# Maximum atomic spin moment, density and density of states near the Fermi level of crystals of space group P4/mmm

The maximum atomic spin moment, density and density of states near the Fermi level given here for 7 crystals of space group P4/mmm come from r2SCAN calculations in GPAW.

| crystal | max. spin moment of an atom (μB) | density (g/cm³) | DOS within 0.2 eV of the Fermi level (states/eV per atom) |
|---|---|---|---|
| Mn2Pd5Pt | 4.07 | 11.6 | 0.8 |
| MnFePt6 | 3.99 | 17.8 | 0.6 |
| Mn2Ni5Pt | 3.62 | 10.4 | 0.5 |
| Mn2CoNi | 3.38 | 7.8 | 0.5 |
| MnAl2 | 2.17 | 3.7 | 0.4 |
| Sr2ZrRuO6 | 1.58 | 5.8 | 0.2 |
| NbCo2Ni | 0.68 | 9.4 | 0.3 |

Where the density of states near the Fermi level is higher, the maximum atomic spin moment is mostly larger as well. NbCo2Ni is an exception: its density of states near the Fermi level is higher than that of Sr2ZrRuO6 (0.3 states/eV per atom against 0.2 states/eV per atom), yet its maximum atomic spin moment is smaller (0.68 μB against 1.58 μB).